Mean nearest-neighbour distance and band gap of crystals of space group Imm2

Table 1 lists the mean nearest-neighbour distance and band gap of 6 crystals of space group Imm2, calculated at the r2SCAN level with VASP. From the formula alone, the mean atomic mass is fixed, so it is not a computed result.

\begin{tabular}{lrrr}
\hline
crystal & mean nearest-neighbour distance (Å) & mean atomic mass (u) & band gap (eV) \\
\hline
In2Sb2Te3Se3 & 2.9065 & 109.3 & 0.0 \\
Sn2SeS3 & 2.6004 & 68.8 & 1.0 \\
Si3Ge3Sn4 & 2.5468 & 77.7 & 0.0 \\
Ge9Pb & 2.4815 & 86.1 & 0.0 \\
Ge2C & 2.0649 & 52.4 & 0.0 \\
Si2C & 1.9775 & 22.7 & 0.0 \\
\hline
\end{tabular}

In2Sb2Te3Se3 shows the largest mean nearest-neighbour distance in the set, 2.9065 Å, and Si2C the smallest, 1.9775 Å. A larger mean nearest-neighbour distance is, for most entries, accompanied by a higher mean atomic mass. Exceptions do occur. Sn2SeS3 has a larger mean nearest-neighbour distance than Ge9Pb (2.6004 Å against 2.4815 Å), yet its mean atomic mass is lower (68.8 u against 86.1 u).